Shear modulus and transverse speed of sound for a set of crystals that contain arsenic

Listed here are 20 crystals that contain arsenic together with their shear modulus and transverse speed of sound. The calculations used LDA as implemented in VASP. Unlike the other columns, the mean atomic mass needs no calculation beyond the formula.

| crystal | mean atomic mass (u) | shear modulus (GPa) | transverse speed of sound (km/s) |
|---|---|---|---|
| PtAs2 (C2/c) | 114.97 | 54.98 | 2.35 |
| OsAs2 (Pnnm) | 113.36 | 130.86 | 3.41 |
| BaAgAs (P6_3/mmc) | 106.71 | 34.91 | 2.26 |
| AlGaIn2Sb2As2 (Pmm2) | 89.96 | 28.06 | 2.28 |
| Ga2In2SbAs3 (Amm2) | 89.45 | 31.27 | 2.35 |
| AlGaIn2SbAs3 (Pmm2) | 84.11 | 31.75 | 2.44 |
| In3AsP2 (P6_3mc) | 80.22 | 31.42 | 2.46 |
| Al2In2SbAs3 (Amm2) | 78.77 | 30.24 | 2.47 |
| Ga3InAs4 (P-43m) | 77.96 | 39.21 | 2.66 |
| Ga3SbAsP (P3m1) | 72.80 | 40.99 | 2.80 |
| GaAs (zinc blende) | 72.32 | 45.73 | 2.90 |
| FeAs2 (Pnnm) | 68.56 | 128.29 | 4.03 |
| In2BAsP2 (Imm2) | 62.89 | 47.06 | 3.03 |
| Si3As4 (P-43m) | 54.85 | 43.07 | 3.14 |
| Al3SbAsP (P3m1) | 51.43 | 37.50 | 3.22 |
| B3SbAsP (Imm2) | 43.35 | 119.67 | 4.82 |
| Al3AsP2 (I-4m2) | 36.30 | 44.87 | 3.94 |
| B4As3N (P-43m) | 35.25 | 153.85 | 5.43 |
| Al4AsP3 (Pmm2) | 34.47 | 45.47 | 4.06 |
| AlB3As2P2 (R3m) | 33.90 | 95.56 | 4.94 |

Crystals with a higher shear modulus mostly have a higher transverse speed of sound as well. PtAs2 and Al3SbAsP go against this: PtAs2 has the higher shear modulus of the two (54.98 GPa against 37.50 GPa), yet its transverse speed of sound is lower, 2.35 km/s against 3.22 km/s. The 4 crystals that contain boron have a mean shear modulus of 104.03 GPa, the others one of 49.91 GPa.